For 9 crystals that contain tellurium, the band gaps were computed with BLYP. The program used was Quantum ESPRESSO 7.5. The table summarises the results. The geometry of each crystal was fixed in advance by a relaxation with PBE. Only the mean atomic mass is not a calculated quantity here, as it follows from the formula.

```
crystal      structure  mean atomic mass (u)  band gap (eV)
Ga2Tl2Te3Se       Fmm2                126.25           0.59
CaTiTeO2          P3m1                 49.51           0.00
Na2Bi2TeS3          Cm                 85.97           1.17
RuTeSe          Pmn2_1                102.55           0.50
HgTe            P3_221                164.09           0.72
Na2Sb2TeS3          Cm                 64.16           0.95
Na2BiSbTeS3         Cm                 75.06           0.93
K4MnZnTe4         I222                 78.71           1.41
MnCdTe2            R3m                105.64           0.28
```

If we compare band gap and mean atomic mass, no consistent pattern emerges in this set. It is useful to divide the table into two groups. For the 3 crystals that contain sulfur, the mean band gap is 1.02 eV. For the other crystals it is 0.58 eV. Among these crystals, the band gap is largest for K4MnZnTe4 and smallest for CaTiTeO2, with values of 1.41 eV and 0.00 eV respectively.

Calculations of this kind do not tell us whether all of these crystals can actually be made. Some of them exist only on paper.